# Calculated density of states near the Fermi level and work function of films with (010) faces that contain germanium

For this report I calculated the density of states near the Fermi level and work function of 8 films with (010) faces that contain germanium, using revPBE in SIESTA, and the results are gathered in the table below. Prior to the calculations reported here, each structure was relaxed with PBEsol.

```
crystal        crystal structure    film  DOS within 0.2 eV of the Fermi level (states/eV per atom)  work function (eV)
PdPtSiGe(010)             Pmc2_1  18.3 Å                                                       0.32               4.001
Si4GeC3(010)                  Cm   4.8 Å                                                       0.33               4.804
Si4GeC(010)                 Imm2   3.7 Å                                                       0.37               4.529
PtGe2(010)                  Pnnm  12.4 Å                                                       0.42               4.337
Ni2SiGe(010)              Pmc2_1  16.9 Å                                                       0.43               3.990
PtIrSiGe(010)             P2_1/m   3.6 Å                                                       0.44               4.509
CoNiSiGe(010)             Pmc2_1   5.8 Å                                                       0.49               3.869
Pt2SiGe(010)              P2_1/m   3.6 Å                                                       0.62               4.746
```

The density of states near the Fermi level ranges from 0.32 states/eV per atom for PdPtSiGe(010) up to 0.62 states/eV per atom for Pt2SiGe(010). Knowing the work function of a crystal in this table does not say much about its density of states near the Fermi level.